Formation energy and mean nearest-neighbour distance of crystals that contain platinum

Below are 13 crystals that contain platinum. For each one, the table shows the formation energy and mean nearest-neighbour distance that come out of our MACE-MPA-0 calculations in MACE 0.3.16.

```
crystal	structure	formation energy (eV/atom)	mean nearest-neighbour distance (Å)
Au6Pt6W3Mo	I4mm	0.2895	2.810
Pd3Pt	Cu3Au type	-0.0220	2.794
NiAu2Pt	P2/m	0.0967	2.756
HfPtTe2Se2	P2/m	-0.6163	2.669
ZrPtSi2Ge2	C2	-0.2353	2.642
Cu4Pt	R-3m	-0.0542	2.567
Co3Cu2Pt3	R3m	0.0025	2.564
Al5Co2PtRu2	P4mm	-0.7144	2.540
Fe5Co2NiPt2	P2/m	-0.0746	2.540
Al3PtIr	P3m1	-0.9184	2.513
FeNi6Pt	Pmm2	-0.0546	2.511
PtSi	Pmmn	-0.6106	2.415
BaMgPt6O8	Pm-3	-1.0591	2.148
```

If we compare any two crystals, the one with the larger mean nearest-neighbour distance most often has the higher formation energy as well. Not every pair follows it. HfPtTe2Se2 has a mean nearest-neighbour distance of 2.669 Å and FeNi6Pt one of 2.511 Å, but the formation energy of HfPtTe2Se2 is −0.6163 eV/atom, which is lower than the −0.0546 eV/atom of FeNi6Pt. The mean nearest-neighbour distance doesn't separate Al3PtIr from FeNi6Pt (2.513 Å against 2.511 Å), but the formation energy does: −0.9184 eV/atom against −0.0546 eV/atom.